**Results for films with (100) faces that contain germanium: density of states near the Fermi level, mean nearest-neighbour distance and surface energy**

We calculated density of states near the Fermi level, mean nearest-neighbour distance and surface energy for 11 films with (100) faces that contain germanium. The method was PBE and the program was GPAW. The results are collected in the table below.

```
crystal         crystal structure    film  DOS within 0.2 eV of the Fermi level (states/eV per atom)  mean nearest-neighbour distance (Å)  surface energy (J/m²)
WSiGe(100)                   I4mm   6.6 Å                                                        0.8                                2.593                    2.3
Hf3Ge2(100)                P4/mbm  10.8 Å                                                        0.9                                2.721                    2.1
Re2SiGe(100)                 P2_1   9.7 Å                                                        0.7                                2.480                    1.9
WMoSi2Ge2(100)               C2/m   8.1 Å                                                        0.7                                2.598                    1.8
Co2SiGe(100)                 C2/m  11.6 Å                                                        0.7                                2.324                    1.7
Ni2SiGe(100)               Pmn2_1   3.4 Å                                                        0.7                                2.229                    1.5
ZrNiGe2(100)               Pmn2_1   3.9 Å                                                        0.6                                2.513                    1.2
PdRuGe2(100)                 P2_1  14.7 Å                                                        0.3                                2.525                    0.9
CoNiSiGe(100)                P2_1   9.1 Å                                                        0.5                                2.342                    0.9
Pd2SiGe(100)                 Pmma   7.3 Å                                                        0.4                                2.505                    0.7
ZnAuGe2(100)               Pmn2_1   6.0 Å                                                        0.3                                2.564                    0.3
```

Sorting the rows by density of states near the Fermi level reveals a pattern. Crystals whose density of states near the Fermi level is higher tend to have a surface energy that is higher, though not in every case. The tendency does not hold everywhere. Take Pd2SiGe(100) and PdRuGe2(100). The density of states near the Fermi level of Pd2SiGe(100) is 0.4 states/eV per atom and that of PdRuGe2(100) is 0.3 states/eV per atom, so Pd2SiGe(100) has the higher density of states near the Fermi level. Even so, the surface energy of Pd2SiGe(100) is lower than that of PdRuGe2(100), 0.7 J/m² compared with 0.9 J/m².